**Crystals of two elements, with calculated minimum direct gaps**

Listed below are 20 crystals of two elements together with their minimum direct gaps. The values come from SCAN calculations performed in VASP 6.6.1. The crystal structures used here had previously been relaxed with PBE+D3(BJ). The mean atomic mass requires no calculation beyond the chemical formula of each crystal.

```
crystal  structure  mean atomic mass (u)  minimum direct gap (eV)
AuI       P4_2/ncm                 161.9                      1.8
BiI3         P-31m                 147.4                      2.3
ZrI4          P2/c                 119.8                      2.1
Sb2Se3        C2/m                  96.1                      0.3
Sb2Se3        Pnma                  96.1                      0.9
PtS2     CdI2 type                  86.4                      1.0
WS2            R3m                  82.7                      2.0
WS2       P6_3/mmc                  82.7                      1.9
HfS2     CdI2 type                  80.9                      2.1
As2Se3        C2/m                  77.4                      0.8
GaSe         P-6m2                  74.3                      1.1
WS3        P-42_1m                  70.0                      1.3
WS3         P4/ncc                  70.0                      1.0
SnO         Cmc2_1                  67.4                      1.8
SnS2        P6_3mc                  60.9                      1.7
ZrS2     CdI2 type                  51.8                      1.7
ZnO       P4_2/mnm                  40.7                      1.1
ZnO      rock salt                  40.7                      2.7
ZnO       P6_3/mmc                  40.7                      1.0
ZnO       wurtzite                  40.7                      1.1
```

No clear relation between the minimum direct gap and the mean atomic mass is apparent in this table.